## Films that contain tantalum: computed density of states near the Fermi level and work function

We calculated density of states near the Fermi level and work function for 7 films that contain tantalum with AM05 in SIESTA 5.4.2, and the results are collected in the table below. All structures used here come from an earlier relaxation with PBEsol.

```
crystal	crystal structure	film	DOS within 0.2 eV of the Fermi level (states/eV per atom)	work function (eV)
TaGe2(0001)	P6_222	11.2 Å	0.702	4.21
TiTaSi3Ge(100)	C2	6.3 Å	0.573	4.16
HfTa4C5(100)	C2/m	18.2 Å	0.325	4.16
TiTaSi4(110)	F222	6.2 Å	0.641	3.99
TaN(10-10)	NiAs type	10.2 Å	0.417	3.48
TiTaC2(110)	P4/mmm	4.4 Å	0.357	3.44
HfTaCrN3(010)	Imm2	8.7 Å	0.287	2.77
```

The density of states near the Fermi level is highest for TaGe2(0001), at 0.702 states/eV per atom, and lowest for HfTaCrN3(010), at 0.287 states/eV per atom. Sorting by density of states near the Fermi level mostly sorts by work function as well: crystals with a higher density of states near the Fermi level generally show a larger work function. The trend breaks for TaN(10-10) and HfTa4C5(100). With 0.417 states/eV per atom against 0.325 states/eV per atom, the density of states near the Fermi level of TaN(10-10) is higher, while its work function of 3.48 eV is smaller than the 4.16 eV of HfTa4C5(100).